Calculated minimum direct gaps of crystals of three elements

For 9 crystals of three elements, the minimum direct gaps given here were calculated with r2SCAN, using GPAW 26.7.0. The crystal structures had been relaxed with PBE before these calculations were performed. The column giving the mean atomic mass follows from the formula and therefore carries no computational uncertainty.

```
crystal              mean atomic mass (u)  minimum direct gap (eV)
YAl3O6 (C2/m)                        26.6                     5.18
ZrSiO4 (Cmmm)                        30.6                     1.98
TiGeO4 (Cmmm)                        30.7                     1.63
TiSO (half-Heusler)                  32.0                     0.86
Al4AsP3 (Amm2)                       34.5                     1.81
Sc5InN6 (R32)                        35.3                     2.33
KNbO3 (R3m)                          36.0                     3.78
LaH2Cl (P6/mmm)                      44.1                     2.93
WMoO6 (P4/mmm)                       47.0                     0.53
```

The minimum direct gap ranges from 0.53 eV for WMoO6 to 5.18 eV for YAl3O6. For this set of crystals, knowing the mean atomic mass gives little indication of the minimum direct gap.